Calculated density, lattice parameter a and Fermi velocity across crystals with the antifluorite structure

We compute the density, lattice parameter a and Fermi velocity of 6 crystals with the antifluorite structure with TPSS, using VASP, and collect the results in the table. The formula alone fixes the mean atomic mass, so the calculations do not affect it.

```
crystal,density (g/cm³),mean atomic mass (u),a (Å),mean Fermi velocity (×10⁵ m/s)
Be2Sn,4.6,45.58,5.8205,7.16
V2Co,6.4,53.61,5.5017,2.34
Al2Pt,8.0,83.01,5.9229,10.03
Hg2Sn,10.1,173.30,6.9905,10.35
Ti2Ni,5.3,51.48,5.7904,1.92
Al2Pd,5.1,53.46,5.9146,10.68
```

A higher mean atomic mass tends to go with a higher density in this set. An exception is Al2Pd, whose mean atomic mass of 53.46 u is higher than that of Ti2Ni (51.48 u), while its density, 5.1 g/cm³, is lower than that of Ti2Ni, 5.3 g/cm³. The density ranges from 4.6 g/cm³ for Be2Sn to 10.1 g/cm³ for Hg2Sn.